## Table of elastic constant C11, bulk modulus and minimum optical phonon frequency for crystals of space group I-4m2 that contain arsenic

This table covers 10 crystals of space group I-4m2 that contain arsenic. Their elastic constant C11, bulk modulus and minimum optical phonon frequency were obtained from calculations with r2SCAN in the unnamed plane-wave code.

| crystal | C11 (GPa) | bulk modulus (GPa) | min. optical phonon at Γ (cm⁻¹) |
|---|---|---|---|
| Ga3As2P | 154.0 | 77.3 | 79.6 |
| Al3As2P | 152.9 | 80.6 | 100.9 |
| SrVNiAs2 | 139.3 | 70.0 | 91.6 |
| SrTaNiAs2 | 137.1 | 79.0 | 68.4 |
| SrTiNiAs2 | 132.4 | 70.8 | 85.8 |
| Ga3SbAs2 | 128.2 | 64.7 | 62.8 |
| SrNiWAs2 | 119.7 | 80.3 | 82.3 |
| Ga3BiAs2 | 114.2 | 59.4 | 45.9 |
| In5As2P3 | 113.7 | 63.8 | 47.1 |
| In2CuAsSe2 | 101.4 | 59.6 | 45.7 |

Of all entries, the highest elastic constant C11 belongs to Ga3As2P (154.0 GPa) and the lowest elastic constant C11 to In2CuAsSe2 (101.4 GPa). Where the minimum optical phonon frequency is higher, the elastic constant C11 is usually higher too. One departure from the trend concerns SrVNiAs2 and Ga3As2P. The minimum optical phonon frequency is 91.6 cm⁻¹ for SrVNiAs2 and 79.6 cm⁻¹ for Ga3As2P, while the elastic constant C11 is 139.3 GPa and 154.0 GPa respectively, so the elastic constant C11 of SrVNiAs2 is lower. A mean elastic constant C11 of 140.2 GPa applies to the 3 crystals that contain phosphorus, while the rest average 124.6 GPa.